### Crystals of space group Cm that contain oxygen: band gaps

For 11 crystals of space group Cm that contain oxygen, the table gives band gaps. The values come from PBE calculations that I run in CP2K. These values use structures that I first relax with LDA. Unlike the other columns, the mean atomic mass follows directly from the formula.

```
crystal       band gap (eV)  mean atomic mass (u)
ScAlGaInO6              2.7                  35.2
La3LuO6                 3.9                  68.8
In2Cd3GeO8              0.4                  54.8
Mg2Ti3SnO10             3.0                  29.4
MgZnO2                  2.0                  30.4
Y4ZrHfSi2O14            4.9                  41.2
La3YO6                  3.9                  60.2
TiZnMoO6                2.1                  33.9
ScAlGa2O6               3.5                  30.7
TiTa2VO8                0.0                  49.1
Mn2MoSnO7               0.5                  39.7
```

Between the mean atomic mass and the band gap, this table shows no clear relation. The band gap is largest for Y4ZrHfSi2O14, at 4.9 eV, and smallest for TiTa2VO8, at 0.0 eV.